Crystals that contain calcium: calculated maximum zone-centre phonon frequency without LO shift, minimum optical phonon frequency, volume per atom and density

This table covers 11 crystals that contain calcium. The columns give maximum zone-centre phonon frequency without LO shift, minimum optical phonon frequency, volume per atom and density, calculated with SevenNet-0 using SevenNet.

```
crystal,structure,"max. phonon at Γ, no LO shift (cm⁻¹)",min. optical phonon at Γ (cm⁻¹),volume per atom (Å³),density (g/cm³)
SrCa,P4/mmm,114,78.77,48.348,2.19
CaMgAsI,Pmm2,274,40.74,36.394,3.04
Ca2NbO4,I4/mmm,627,-88.28,13.962,4.03
Ca2TiMnO6,Fm-3m,807,-193.83,11.298,4.10
CaZn5O6,R3,546,94.01,13.138,4.88
SrCaNb2O6,I-42m,694,-80.98,13.152,5.17
CaAgOF,P4/nmm,429,-170.39,14.514,5.23
CaCd2As2,P-3m1,160,56.78,25.012,5.51
SrCaCd2O4,P4/mmm,543,-160.69,15.492,5.58
Ca2LuRuO6,C2/m,709,63.06,12.917,5.81
SrCaRe2Bi4,P4mm,160,-70.36,27.288,10.16
```

On the whole, the volume per atom drops as the maximum zone-centre phonon frequency without LO shift rises. CaMgAsI and CaCd2As2 go against the tendency. The maximum zone-centre phonon frequency without LO shift is higher for CaMgAsI, at 274 cm⁻¹ against 160 cm⁻¹. Its volume per atom is still larger, at 36.394 Å³ against 25.012 Å³. For the 7 crystals that contain oxygen, the mean maximum zone-centre phonon frequency without LO shift is 622 cm⁻¹. For the rest it is 177 cm⁻¹. For the maximum zone-centre phonon frequency without LO shift, SrCa marks the low end of the table and Ca2TiMnO6 the high end. Negative frequencies in the phonon table stand for imaginary frequencies. An imaginary frequency means the structure is not stable in this form. Whether all of these crystals can be made is not shown by the calculations. Some exist only on paper.